## Minimum direct gaps for a set of crystals that contain hafnium

Below are 7 crystals that contain hafnium with their minimum direct gaps. The values come from HSE06 calculations run in VASP. The structures were relaxed with a different method, PBEsol, before these calculations. No calculation lies behind the mean atomic mass. It follows directly from the formula.

\begin{tabular}{lrr}
\hline
crystal & mean atomic mass (u) & minimum direct gap (eV) \\
\hline
Y2HfTiO7 (Cm) & 46.92 & 6.059 \\
HfO2 (P4\_2/mnm) & 70.16 & 5.632 \\
NaLiLa2Hf4O12 (P1) & 60.68 & 5.543 \\
HfSiO4 (I4\_1md) & 45.10 & 5.097 \\
HfTiO4 (C2/m) & 48.39 & 5.089 \\
ZrHfTi2O8 (P2) & 41.12 & 4.466 \\
HfGe3O8 (Amm2) & 43.70 & 3.635 \\
\hline
\end{tabular}

Among these crystals, Y2HfTiO7 has the largest minimum direct gap (6.059 eV) and HfGe3O8 the smallest minimum direct gap (3.635 eV). In most pairs of crystals, the one with the higher mean atomic mass also has the larger minimum direct gap. NaLiLa2Hf4O12 and Y2HfTiO7 go against this. Although NaLiLa2Hf4O12 has the higher mean atomic mass of the two (60.68 u and 46.92 u), its minimum direct gap of 5.543 eV is smaller than the 6.059 eV of Y2HfTiO7.